## Calculated work function and density of states near the Fermi level for a set of films that contain palladium

The table below collects the work function and density of states near the Fermi level of 10 films that contain palladium, all of which were calculated at the r2SCAN level with GPAW. The structures had been optimised beforehand with PBE, a different method from that of the present calculations.

| crystal | crystal structure | film | work function (eV) | DOS within 0.2 eV of the Fermi level (states/eV per atom) |
|---|---|---|---|---|
| LaPd2As2(100) | I4/mmm | 6.5 Å | 3.9 | 0.442 |
| LaPd2Ge2(100) | I4/mmm | 8.8 Å | 4.0 | 0.596 |
| Ta2Al3Pd3(100) | – | 8 Å, Pd at the surface | 4.5 | 0.761 |
| Pd2SiGe(100) | Pmn2_1 | 6.9 Å | 4.6 | 0.338 |
| PdPtSiGe(100) | Pmn2_1 | 7.2 Å | 4.7 | 0.420 |
| PdPtSi2(100) | Pmn2_1 | 7.1 Å | 4.8 | 0.367 |
| AlPd(110) | CsCl type | 10.9 Å | 4.9 | 0.345 |
| PdSe2(001) | Pa-3 | 9.4 Å | 5.0 | 0.390 |
| Au2Pd(001) | I4/mmm | 17.8 Å | 5.2 | 0.397 |
| Pd3Te4I2(10-10) | – | 11 Å, I at the surface | 5.3 | 0.265 |

Of the crystals in the table, Ta2Al3Pd3(100) has the highest density of states near the Fermi level, at 0.761 states/eV per atom, while Pd3Te4I2(10-10) has the lowest, at 0.265 states/eV per atom. Taken together, the entries show the density of states near the Fermi level falling as the work function grows in most cases, so that a larger work function mostly goes with a lower density of states near the Fermi level. One pair that goes against it is Au2Pd(001) and Pd2SiGe(100). Although Au2Pd(001) has the larger work function, 5.2 eV compared with 4.6 eV, its density of states near the Fermi level of 0.397 states/eV per atom is higher than the 0.338 states/eV per atom of Pd2SiGe(100). Another case runs against the tendency. Although the work function of Ta2Al3Pd3(100) (4.5 eV) is larger than that of LaPd2As2(100) (3.9 eV), its density of states near the Fermi level, at 0.761 states/eV per atom, is higher than the 0.442 states/eV per atom found for LaPd2As2(100).